Using SevenNet and SevenNet-l3i5+D3(BJ), the lattice parameter c, volume per atom and density were calculated for 14 crystals of space group P2/c, as listed in the table below.

```
crystal,c (Å),volume per atom (Å³),density (g/cm³)
HfCl4,6.187,27.3,3.90
NaMnO2,5.597,11.0,4.13
ZrBr4,6.555,32.3,4.22
HfTiO4,5.737,12.8,6.30
ZrHfO4,6.026,14.3,6.45
ScTaO4,5.133,11.8,6.81
TaVBi2O8,6.207,15.2,7.10
HfGeO4,5.647,12.2,7.12
HfSnO4,5.970,14.0,7.14
TaNbBi2O8,6.283,15.8,7.18
TaBi2PO8,6.153,14.4,7.28
TaBi2SbO8,6.270,15.8,7.44
ZnWO4,5.025,11.3,7.65
Hf2N2O,7.871,12.4,10.74
```

The highest density belongs to Hf2N2O, and the lowest to HfCl4. Sorting the crystals by density does not bring any clear order into the lattice parameter c.